We calculated the density and volume per atom of 6 crystals of space group I4_1md with PBEsol in VASP. The results are collected in the table below. The mean atomic mass follows from the chemical formula alone, so it is not a calculated result.

| crystal | mean atomic mass (u) | density (g/cm³) | volume per atom (Å³) |
|---|---|---|---|
| CaO | 28 | 3.45 | 13.51 |
| LaAlGe | 80 | 5.79 | 22.80 |
| NbAs | 84 | 8.12 | 17.16 |
| TaP | 106 | 11.37 | 15.47 |
| TaAs | 128 | 12.42 | 17.11 |
| TaN | 97 | 15.20 | 10.65 |

Of all crystals in the table, TaN has the highest density and CaO the lowest. The mean atomic mass and the density tend to rise together: a higher mean atomic mass usually goes with a higher density.

Compare TaP and TaN. TaP has the higher mean atomic mass, 106 u against 97 u. Its density, however, is lower: 11.37 g/cm³ against 15.20 g/cm³. At first it may seem odd that TaP has the heavier atoms but the lower density. Density, however, is the mean atomic mass divided by the volume per atom. The volume per atom of TaP is 15.47 Å³, against 10.65 Å³ for TaN, and this difference in volume is large enough to decide the comparison. The series TaN 15.20 g/cm³, TaP 11.37 g/cm³, TaAs 12.42 g/cm³ differs in one element only, which moves down a group of the periodic table. Along the series the density goes up at some steps and down at others. The 3 crystals that contain tantalum have a mean density of 13.00 g/cm³. The mean for the other crystals is 5.79 g/cm³.